# Crystals of space group Cmmm: lattice parameter b and band gap

The lattice parameter b and band gap shown for these 8 crystals of space group Cmmm come from BLYP calculations run in Quantum ESPRESSO 7.5.

| crystal | b (Å) | band gap (eV) |
|---|---|---|
| ZrSiO4 | 6.6720 | 1.48 |
| SnSiO4 | 6.5692 | 1.59 |
| Ta3AlC4 | 8.9873 | 0.00 |
| TiGeO4 | 6.5699 | 1.17 |
| TiTa3C4 | 8.9881 | 0.00 |
| Ta3NbC4 | 9.0468 | 0.00 |
| HfSiO4 | 6.6370 | 1.92 |
| SiGeO4 | 6.2743 | 2.41 |

Of the crystals listed, Ta3NbC4 has the largest lattice parameter b, at 9.0468 Å, and SiGeO4 the smallest, at 6.2743 Å. Crystals with a larger lattice parameter b tend to have a smaller band gap, though not in every case. ZrSiO4 has a larger lattice parameter b than TiGeO4 (6.6720 Å against 6.5699 Å). Its band gap, at 1.48 eV, is nevertheless larger than the 1.17 eV of TiGeO4.